Calculated effective electron mass and band gap for crystals that contain sulfur

The table lists the effective electron mass and band gap of 8 crystals that contain sulfur, calculated with r2SCAN in VASP 6.6.1. Structures come from a prior relaxation with PBEsol. No calculation enters the mean atomic mass, which the formula alone fixes.

```
crystal     structure  electron mass (mₑ)  band gap (eV)  mean atomic mass (u)
MgCd3HgS5         R3m                 0.1           1.13                    72
Ag2PbS2         P-3m1                 0.2           0.57                    97
GeSnPb2S6        Amm2                 0.2           1.67                    80
Al8C4S3O          R3m                 0.4           0.73                    24
TiSn3Se4S4        R3m                 0.5           0.30                    71
Mg4Ta2S9        P-3c1                 0.6           1.38                    50
Al3GaS6            R3                 0.6           2.32                    34
Ta2Te2S9         Fdd2                 1.3           1.11                    70
```

The band gap ranges from 0.30 eV for TiSn3Se4S4 to 2.32 eV for Al3GaS6. In this table, the mean atomic mass and the band gap show no clear relation. For MgCd3HgS5, the mean atomic mass is 72 u and the band gap 1.13 eV. For TiSn3Se4S4, these are 71 u and 0.30 eV, close in the first but not in the second.

These calculations say nothing about whether each crystal can be made, and some of them exist only on paper.